**Results for films with (11-20) faces: density of states near the Fermi level and work function**

We calculated density of states near the Fermi level and work function for 12 films with (11-20) faces. The runs used PBE in CP2K. Results are in the table. The input structures had already been relaxed using LDA.

\begin{tabular}{lrrrr}
\hline
crystal & crystal structure & film & DOS within 0.2 eV of the Fermi level (states/eV per atom) & work function (eV) \\
\hline
YTaC2(11-20) & R-3m & 4.9 Å & 0.5 & 3.50 \\
AuSn(11-20) & NiAs type & 8.6 Å & 0.4 & 4.48 \\
RuWN2(11-20) & P3m1 & 4.2 Å & 0.5 & 3.93 \\
La2NiSi3(11-20) & P-6m2 & 6.0 Å & 0.9 & 3.45 \\
HfTaN2(11-20) & P-6m2 & 9.0 Å & 0.5 & 4.05 \\
CoPdO2(11-20) & R-3m & 5.6 Å & 0.6 & 4.57 \\
Hf3TiC4(11-20) & R-3m & 6.4 Å & 0.2 & 3.26 \\
VMoN2(11-20) & P6\_3/mmc & 4.2 Å & 0.7 & 3.87 \\
ZnCu3(11-20) & R-3m & 6.4 Å & 0.4 & 4.39 \\
CoNiSi4(11-20) & R-3m & 3.7 Å & 0.5 & 4.77 \\
TaNbC2(11-20) & P-6m2 & 5.5 Å & 0.3 & 3.95 \\
CdSnTe2(11-20) & R-3m & 6.5 Å & 0.3 & 4.48 \\
\hline
\end{tabular}

In this table the density of states near the Fermi level and the work function show no clear relation.